**Calculated maximum gap near the Fermi level and maximum atomic spin moment of point defects in crystals that contain oxygen**

All values in the table were calculated with HLE17 in VASP and give the maximum gap near the Fermi level and maximum atomic spin moment of 17 point defects in crystals that contain oxygen. Before the calculations, each structure was relaxed with r2SCAN.

```
crystal	crystal structure	defect	max. gap near the Fermi level (eV)	max. spin moment of an atom (μB)
SrO2	Cmcm	La-doped, cell of 36 atoms	2.13	0.46
Ca2SnO4	Pbam	C-doped, cell of 56 atoms	2.49	0.93
MgTiO3	R3c	Sb-doped, cell of 40 atoms	2.75	0.21
ScNbO4	P2/c	Sn-doped, cell of 48 atoms	3.24	0.29
Ag3SeNO3	R3c	P-doped, cell of 32 atoms	1.07	0.38
CaWO4	I4_1/a	25% Bi	3.45	0.48
BaGeB2O6	R-3	Ga-doped, cell of 70 atoms	4.62	0.08
Zn2GaNO2	Cmc2_1	Pb-doped, cell of 36 atoms	0.91	0.21
YCuO2	R-3m	Cd-doped, cell of 28 atoms	1.50	0.23
AlCuO2	P6_3/mmc	Pt-doped, cell of 32 atoms	1.71	0.33
LaCuO2	R-3m	25% Cd	1.71	0.19
Ta2O5	Pmmn	12.5% Pt	0.76	0.29
Sr2NbAlO6	Fm-3m	Ge-doped, cell of 40 atoms	3.03	0.24
V2O5	Pmmn	As-doped, cell of 28 atoms	0.76	1.31
Cu2O	Pn-3m	Sb-doped, cell of 24 atoms	0.23	0.47
CdSiSnO5	C2/c	Ga-doped, cell of 32 atoms	2.66	0.25
LaTaO4	Cmc2_1	Ba-doped, cell of 24 atoms	2.00	0.52
```

For these crystals, maximum gap near the Fermi level and maximum atomic spin moment are not clearly related. In the table, the largest maximum gap near the Fermi level belongs to Ga-doped BaGeB2O6 (4.62 eV) and the smallest maximum gap near the Fermi level to Sb-doped Cu2O (0.23 eV).